Here I have collected mean nearest-neighbour distance, minimum optical phonon frequency and formation energy for 13 crystals of space group I-4. All values were calculated with r2SCAN, using the unnamed plane-wave code.

| crystal | mean nearest-neighbour distance (Å) | min. optical phonon at Γ (cm⁻¹) | formation energy (eV/atom) |
|---|---|---|---|
| ZnCu2GeTe4 | 2.5796 | 57 | -0.231 |
| Cu2GePbS4 | 2.3518 | 40 | -0.377 |
| GaCuHg2Te4 | 2.6496 | 27 | -0.271 |
| YScV2O8 | 1.8159 | 162 | -3.186 |
| Zn4SiGeO8 | 1.7707 | 96 | -1.986 |
| LaYV2O8 | 1.8394 | 118 | -3.261 |
| Si5GeN8 | 1.7457 | 232 | -0.999 |
| MgBePb2As4 | 2.4316 | 53 | -0.180 |
| ZrSnS4 | 2.4085 | 68 | -0.932 |
| Zn4BeSe5 | 2.3479 | 83 | -0.859 |
| NaGaSnS4 | 2.3720 | 85 | -0.859 |
| TiSnS4 | 2.2962 | 81 | -0.851 |
| In2CuAgTe4 | 2.6740 | 40 | -0.367 |

Si5GeN8 has the highest minimum optical phonon frequency here, at 232 cm⁻¹, and GaCuHg2Te4 the lowest, at 27 cm⁻¹. Broadly, a larger mean nearest-neighbour distance comes with a lower minimum optical phonon frequency in this table, although the pattern is not strict. The tendency does not hold for ZnCu2GeTe4 and Cu2GePbS4. Although ZnCu2GeTe4 has the larger mean nearest-neighbour distance, 2.5796 Å compared with 2.3518 Å, its minimum optical phonon frequency of 57 cm⁻¹ is higher than the 40 cm⁻¹ of Cu2GePbS4. NaGaSnS4 likewise does not follow the pattern when set beside TiSnS4. With 2.3720 Å against 2.2962 Å, its mean nearest-neighbour distance is larger, while its minimum optical phonon frequency is higher: 85 cm⁻¹ for NaGaSnS4 and 81 cm⁻¹ for TiSnS4. For the 4 entries that contain copper, the mean minimum optical phonon frequency is 41 cm⁻¹. The remaining entries give 109 cm⁻¹.

Whether all of these crystals can be made is not something these calculations can tell. Some exist only on paper.